This table holds the calculated formation energy, maximum zone-centre phonon frequency without LO shift and band gap of 7 crystals of space group R-3m that contain tellurium. The calculations were done in VASP at the PBEsol level.

| crystal | formation energy (eV/atom) | max. phonon at Γ, no LO shift (cm⁻¹) | band gap (eV) |
|---|---|---|---|
| LiInTe2 | −0.514 | 233.1 | 0.0 |
| AgInTe2 | −0.172 | 129.2 | 0.0 |
| InBiTe2 | −0.235 | 103.6 | 0.0 |
| Bi4Te3 | −0.161 | 133.1 | 0.0 |
| Cd2TeS | −0.352 | 190.9 | 0.0 |
| SnPb4Te3S2 | −0.400 | 205.5 | 0.2 |
| LiSbTe2 | −0.446 | 215.6 | 0.7 |

On the whole, a higher formation energy tends to come with a lower maximum zone-centre phonon frequency without LO shift. An exception: Bi4Te3 has a formation energy of −0.161 eV/atom and InBiTe2 one of −0.235 eV/atom, so the formation energy of Bi4Te3 is higher. Even so, the maximum zone-centre phonon frequency without LO shift of Bi4Te3 (133.1 cm⁻¹) is higher than that of InBiTe2 (103.6 cm⁻¹).